### A table of distance to the site's neighbours and change in volume per atom for point defects in crystals that contain gold

All of the numbers in the following table come from calculations with PET-OMat-S, run in UPET 0.3.1. They give the distance to the site's neighbours and change in volume per atom of 6 point defects in crystals that contain gold.

```
crystal   crystal structure                                              defect  mean distance to neighbours (Å)  change in volume (%)
LaAu2Si2             I4/mmm                          Li-doped, cell of 25 atoms                           2.6256                -0.640
ScAuSn         half-Heusler                          Sb-doped, cell of 24 atoms                           2.8635                 0.270
InAg3Au                 R3m  14.3% Hg, +1.5% biaxial strain in the (0001) plane                           3.0001                 0.543
AuSn              NiAs type                                             6.25% Y                           2.9636                 0.979
Be4CdAu3                 R3                                              25% Zn                           2.9038                 8.275
Be5Au                 F-43m                                              20% Si                           2.2396                18.292
```

For these crystals, the change in volume per atom varies without any clear link to the distance to the site's neighbours. Of all the crystals listed, InAg3Au with 14.3% Hg has the largest distance to the site's neighbours (3.0001 Å) and Be5Au with 20% Si the smallest (2.2396 Å).